Collected below are the formation energy, density and mean nearest-neighbour distance of 14 crystals of space group Cm, obtained from PBE calculations carried out with CP2K. The column for mean atomic mass stands apart from the others, being derived from the formula rather than calculated.

| crystal | formation energy (eV/atom) | density (g/cm³) | mean atomic mass (u) | mean nearest-neighbour distance (Å) |
|---|---|---|---|---|
| Si3C2 | 0.5101 | 3.0 | 21.7 | 1.83 |
| Si6Ge3C | 0.1832 | 3.4 | 39.8 | 2.21 |
| Si5SnC2 | 0.3410 | 3.5 | 35.4 | 2.05 |
| Ti7NiSi8 | -0.6304 | 4.3 | 38.7 | 2.47 |
| Zn8TeSeS6 | -0.7745 | 4.4 | 57.6 | 2.38 |
| Si2Ge3Sn3 | 0.1115 | 4.7 | 78.8 | 2.57 |
| TaSi4Ge5 | 0.2996 | 4.7 | 65.6 | 2.43 |
| AlGa2Sb3 | -0.1705 | 4.8 | 88.6 | 2.70 |
| In2AsP | -0.2366 | 4.9 | 83.9 | 2.62 |
| Ga3InSb2As2 | -0.2154 | 5.2 | 89.7 | 2.58 |
| Nb4C4N | -0.2758 | 6.6 | 48.2 | 2.15 |
| Zr2HfTiN4 | -1.8246 | 8.5 | 58.1 | 2.22 |
| Hf2TiPb3O9 | -2.5124 | 9.3 | 78.0 | 2.09 |
| Ta5NbC2N4 | -1.0036 | 12.8 | 89.8 | 2.10 |

No crystal in the table exceeds Si3C2 in formation energy (0.5101 eV/atom), and none falls below Hf2TiPb3O9 (-2.5124 eV/atom). Crystals with a higher density tend to have a lower formation energy. A comparison of AlGa2Sb3 with Ti7NiSi8 runs the other way. With 4.8 g/cm³ against 4.3 g/cm³, the density of AlGa2Sb3 is higher, while its formation energy, -0.1705 eV/atom against -0.6304 eV/atom, is higher.